# Worked example: lattice parameter a, median optical transition energy, density and extinction coefficient at 193 nm of crystals with the cubic perovskite structure

Here we look at 12 crystals with the cubic perovskite structure. Their lattice parameter a, median optical transition energy, density and extinction coefficient at 193 nm were calculated with r2SCAN, using VASP 6.6.1, and are collected in the table.

| crystal | a (Å) | median optical transition energy (eV) | density (g/cm³) | extinction coefficient at 193 nm |
|---|---|---|---|---|
| TiGeO3 | 3.8575 | 5.0 | 4.9 | 2.5 |
| GeSnO3 | 4.0103 | 4.9 | 6.2 | 1.5 |
| BaSnO3 | 4.1358 | 9.3 | 7.1 | 0.5 |
| GeSiO3 | 3.5781 | 6.4 | 5.4 | 1.8 |
| LaGaO3 | 3.8825 | 8.6 | 7.3 | 0.7 |
| LaAlO3 | 3.7827 | 9.5 | 6.6 | 0.8 |
| LaInO3 | 4.1399 | 7.0 | 7.1 | 1.4 |
| LaYO3 | 4.2938 | 6.4 | 5.8 | 1.4 |
| PbZrO3 | 4.1529 | 6.4 | 8.0 | 1.9 |
| HfPbO3 | 4.1100 | 6.6 | 10.4 | 1.7 |
| SrGeO3 | 3.8096 | 10.1 | 6.3 | 0.2 |
| PbTiO3 | 3.9283 | 5.7 | 8.3 | 1.6 |

If we order the crystals by extinction coefficient at 193 nm, the median optical transition energy mostly falls along the list. Check PbZrO3 and GeSnO3 for yourself. PbZrO3 has the higher extinction coefficient at 193 nm (1.9, against 1.5 for GeSnO3), yet its median optical transition energy (6.4 eV) is higher than that of GeSnO3 (4.9 eV). The extinction coefficient at 193 nm goes up and down along the group: LaAlO3 0.8, LaGaO3 0.7, LaInO3 1.4.